**Computed effective hole mass, volume per atom and band gap of selected crystals that contain selenium**

Below are the effective hole mass, volume per atom and band gap of 8 crystals that contain selenium, each obtained from an AM05 calculation in VASP.

```
crystal	structure	hole mass (mₑ)	volume per atom (Å³)	band gap (eV)
Ge3TeSeS	P3m1	0.1	22.505	0.40
Sc2Sn2Se5	Cm	0.5	25.438	0.47
SrMgSe2	P4/mmm	0.3	25.961	0.91
Mg4TeSe2S	Pm	0.5	27.043	1.90
Rb2Se	antifluorite	5.1	43.463	1.92
BaSe	rock salt	0.5	35.686	1.96
Na2Se	antifluorite	0.8	26.404	2.10
Li2Se	antifluorite	0.6	17.923	2.94
```

Range of the effective hole mass: from 0.1 mₑ for Ge3TeSeS to 5.1 mₑ for Rb2Se. Where the band gap is larger, the effective hole mass is usually larger too. Compare Li2Se and Rb2Se: band gap 2.94 eV against 1.92 eV, effective hole mass 0.6 mₑ against 5.1 mₑ. Despite the larger band gap, Li2Se has the smaller effective hole mass. Similar band gap, different effective hole mass: Mg4TeSe2S with 1.90 eV and 0.5 mₑ, Rb2Se with 1.92 eV and 5.1 mₑ.